The table lists the distance to the site's neighbours and change in volume per atom of 7 point defects in crystals that contain sulfur. All values were calculated with r2SCAN+D3(BJ) in the unnamed plane-wave code.

| crystal | crystal structure | defect | mean distance to neighbours (Å) | change in volume (%) |
|---|---|---|---|---|
| GeS2 | P4_2/nmc | Fe-doped, cell of 24 atoms | 2.23 | −0.463 |
| Hf2TeSeS2 | P3m1 | 12.5% Sc | 2.54 | −0.053 |
| Ga3Se2S | P3m1 | Te-doped, cell of 36 atoms | 2.61 | 1.425 |
| Zr2SN2 | P6_3/mmc | 25% As | 3.13 | 1.614 |
| W3MoTe4S4 | Pm | Br-doped, cell of 24 atoms | 2.60 | 2.192 |
| PtTeS | P-3m1 | Cl-doped, cell of 24 atoms | 2.64 | 2.219 |
| CaLa2S4 | I-42d | I-doped, cell of 28 atoms | 3.25 | 2.499 |

The largest change in volume per atom belongs to I-doped CaLa2S4, with 2.499 %. The smallest change in volume per atom belongs to Fe-doped GeS2, with −0.463 %. Crystals with a larger distance to the site's neighbours mostly have a larger change in volume per atom as well. This is a trend, not a strict rule. Compare Te-doped Ga3Se2S with Br-doped W3MoTe4S4. The distance to the site's neighbours is larger for Te-doped Ga3Se2S (2.61 Å) than for Br-doped W3MoTe4S4 (2.60 Å). But the change in volume per atom of Te-doped Ga3Se2S (1.425 %) is smaller than that of Br-doped W3MoTe4S4 (2.192 %).